### Table of minimum direct gap and formation energy for crystals of space group P3m1

Listed below are 15 crystals of space group P3m1 with their minimum direct gap and formation energy, as obtained from r2SCAN+D3(BJ)-ATM calculations in the unnamed plane-wave code. The mean atomic mass follows directly from the formula of each crystal and is not a result of the calculations.

| crystal | minimum direct gap (eV) | mean atomic mass (u) | formation energy (eV/atom) |
|---|---|---|---|
| Ga2Tl2Se3S | 0.5 | 102.15 | -0.43 |
| LaAgSeO | 0.3 | 85.44 | -1.83 |
| B3Sb2As | 0.6 | 58.48 | 0.23 |
| MgZn2O3 | 1.8 | 33.84 | -2.05 |
| AlGaInP3 | 1.6 | 50.74 | -0.51 |
| Al3Sb2As | 0.7 | 66.56 | -0.31 |
| TiPBr | 1.5 | 52.91 | -1.04 |
| Ga3InTe2Se2 | 0.6 | 92.14 | -0.49 |
| Zn8Te2Se3S3 | 0.8 | 69.46 | -0.78 |
| Cd4SeS3 | 1.2 | 78.10 | -0.82 |
| Zn4TeSe3 | 1.1 | 78.25 | -0.73 |
| GeSeS | 1.0 | 61.22 | -0.24 |
| AlInSbAs | 0.4 | 84.62 | -0.32 |
| Zn4SeS3 | 2.2 | 54.58 | -0.97 |
| SnSeS | 1.8 | 76.58 | -0.50 |

Crystals with a higher mean atomic mass tend to have a smaller minimum direct gap. An exception is Cd4SeS3: its mean atomic mass is higher than that of B3Sb2As (78.10 u against 58.48 u), but its minimum direct gap is larger (1.2 eV against 0.6 eV).

For the 3 entries that contain arsenic, the mean minimum direct gap is 0.6 eV, compared with 1.2 eV for all other entries. Of all entries, Zn4SeS3 has the largest minimum direct gap, 2.2 eV, and LaAgSeO the smallest minimum direct gap, 0.3 eV.